Net spin moment per atom and density of states near the Fermi level for a set of crystals that contain sulfur

LDA calculations in GPAW give the net spin moment per atom and density of states near the Fermi level of the 11 crystals that contain sulfur listed here. The structures were relaxed beforehand with PBEsol.

```
crystal            net moment per atom (μB)  DOS within 0.2 eV of the Fermi level (states/eV per atom)
CrMoGe2S2 (P2/m)                      0.133                                                      0.678
Ba2TiMoS6 (P-3m1)                     0.000                                                      0.467
MnS (rock salt)                       1.963                                                      0.716
MnHgSeS (P3m1)                        1.230                                                      0.195
MnMoS3 (P2_1/m)                       0.341                                                      0.494
Co3PtGeS2 (R-3m)                      0.234                                                      1.129
BaVS3 (P6_3/mmc)                      0.117                                                      0.733
CrMoSi2S2 (P2/m)                      0.111                                                      0.759
MnS (NiAs type)                       0.000                                                      0.439
BaMnS3 (P6_3/mmc)                     0.582                                                      0.368
Mn2Co3S2 (R-3m)                       1.037                                                      0.811
```

No clear link between density of states near the Fermi level and net spin moment per atom appears in these data. The mean net spin moment per atom is 0.859 μB among the 6 crystals that contain manganese and 0.119 μB among the rest.